For 6 single layers, we report the band gap and electron affinity as obtained from calculations with PBEsol, run in GPAW 26.7.0. The calculations start from crystal structures that had previously been relaxed with PBE.

| crystal | band gap (eV) | electron affinity (eV) |
|---|---|---|
| Hf2SnSeS5 | 0.7 | 5.58 |
| Zr2TeSe3 | 0.3 | 5.46 |
| ScSbTe3 | 0.5 | 4.88 |
| Pt3Se4S2 | 1.5 | 4.42 |
| As2Se2S | 2.0 | 3.43 |
| GeSnO2 | 2.5 | 2.52 |

Of all entries, GeSnO2 has the largest band gap, at 2.5 eV, while Zr2TeSe3 has the smallest band gap, at 0.3 eV. As a rule, though not without exceptions, the crystals whose electron affinity is larger are those whose band gap is smaller. One departure from this trend is Hf2SnSeS5: its electron affinity of 5.58 eV is larger than that of Zr2TeSe3 (5.46 eV), yet its band gap, 0.7 eV, is larger than the 0.3 eV of Zr2TeSe3.